A table of band gaps for crystals of space group I-4m2 that contain nitrogen

The table lists the calculated band gaps of 8 crystals of space group I-4m2 that contain nitrogen, obtained at the r2SCAN level with VASP. The structures used here had first been relaxed with PBEsol. The mean atomic mass in the table was not a result of the calculations. It followed directly from the chemical formula.

```
crystal,mean atomic mass (u),band gap (eV)
AlB2N3,15,3.75
Al3As2N,41,0.70
YAlIn2N4,50,0.62
LaMg2TaN4,53,0.71
Ga3As2N,62,0.00
CrWCN,65,0.00
Hf2Ti2CN,80,0.00
In3As2N,85,0.00
```

Where the mean atomic mass was higher, the band gap was usually smaller. Not every pair followed this tendency. LaMg2TaN4 had the higher mean atomic mass (53 u against 41 u for Al3As2N), yet its band gap was larger: 0.71 eV against 0.70 eV. The 3 crystals that contain aluminium had a mean band gap of 1.69 eV, the rest one of 0.14 eV.